I have now computed minimum optical phonon frequency, maximum zone-centre phonon frequency without LO shift and minimum direct gap for 10 crystals that contain bismuth with vdW-DF-cx, running SIESTA 5.4.2, and the results are collected in the following table.

```
crystal  structure  min. optical phonon at Γ (cm⁻¹)  max. phonon at Γ, no LO shift (cm⁻¹)  minimum direct gap (eV)
BiSbBr6         C2                            35.32                                184.54                      2.3
Ca4Bi2O     I4/mmm                            60.64                                331.60                      1.2
LiBiSO      P4/nmm                            70.90                                494.18                      1.5
AgBiO2        R-3m                            55.98                                540.82                      2.0
NaBiS2        R-3m                           105.87                                252.55                      1.6
SrBi2O6      P-31m                            69.31                                536.10                      1.0
TaBiO4        Cmmm                          -103.26                                763.97                      1.9
NbBiO4        Cmmm                          -163.40                                734.52                      1.5
LaBiS2O     P4/nmm                            28.83                                496.83                      0.9
BiSbO4        Cmmm                           -47.09                                649.69                      1.5
```

Knowing the minimum optical phonon frequency of a crystal here tells me little about its minimum direct gap.

I have written imaginary phonon frequencies as negative numbers in this table, so any negative value marks a structure that is not stable in this form.